This table presents the densities of states near the Fermi level of 17 crystals that contain tellurium. The values were computed with LDA using FLEUR. The crystal structures used in these calculations had previously been relaxed with PBE+D3(BJ). The mean atomic mass given in the table is derived from the composition rather than from the calculations.

| crystal | structure | mean atomic mass (u) | DOS within 0.2 eV of the Fermi level (states/eV per atom) |
|---|---|---|---|
| ScNbPTe2 | R3m | 85 | 0.70 |
| ReMoTe4 | P-6m2 | 132 | 0.65 |
| TiSnTe4 | P3m1 | 113 | 0.61 |
| Bi2Te | P4/nmm | 182 | 0.61 |
| WTeC | Cmc2_1 | 108 | 0.49 |
| Pt2SnTe6 | P-3m1 | 142 | 0.46 |
| HfMoTeSe3 | P3m1 | 106 | 0.41 |
| Cd2SbPTe6 | Cm | 114 | 0.39 |
| Ga5Te3S2 | I4/mmm | 80 | 0.35 |
| InTe | NiAs type | 121 | 0.34 |
| Pt3Te4 | R-3m | 157 | 0.33 |
| InSbTe3 | P-1 | 124 | 0.29 |
| InSbTe2Se | C2/m | 114 | 0.29 |
| LaTe3 | Cmcm | 130 | 0.25 |
| Al2TeSe2 | R-3m | 68 | 0.18 |
| CuBiTe2 | P-4m2 | 132 | 0.08 |
| Ga3InTe4 | P3m1 | 104 | 0.03 |

The density of states near the Fermi level and the mean atomic mass show no evident connection across these crystals. The extremes of the density of states near the Fermi level in this set are ScNbPTe2, at 0.70 states/eV per atom, and Ga3InTe4, at 0.03 states/eV per atom, the former being the highest and the latter the lowest. Those 4 crystals in the table that contain indium average 0.24 states/eV per atom in density of states near the Fermi level, while the others average 0.42 states/eV per atom.